# Calculated band gap and surface energy of films that contain scandium

The band gap and surface energy in this table rest on calculations with PBE in VASP and cover 10 films that contain scandium.

```
crystal,crystal structure,film,band gap (eV),surface energy (J/m²)
ScGaO3(11-20),R-3,10.4 Å,3.06,1.239
ScGaIn2O6(11-20),P-6m2,3.4 Å,2.06,0.815
RbScO2(11-20),P6_3/mmc,8.2 Å,1.86,0.628
Sc2SeC(11-20),P3m1,5.7 Å,0.95,0.699
YScN2(100),P4/nmm,10.1 Å,0.58,2.104
ScInCu2O4(11-20),P-3m1,6.6 Å,0.56,0.817
ScN(001),rock salt,6.8 Å,0.17,1.187
ScNiSi(010),Pnma,8.0 Å,0.00,1.831
ScVC2(11-20),R-3m,4.6 Å,0.00,2.726
ScBN2(001),C2/m,9.8 Å,0.00,0.461
```

Of all entries, ScVC2(11-20) has the highest surface energy (2.726 J/m²) and ScBN2(001) the lowest surface energy (0.461 J/m²). In these crystals, the surface energy does not follow the band gap in any clear way.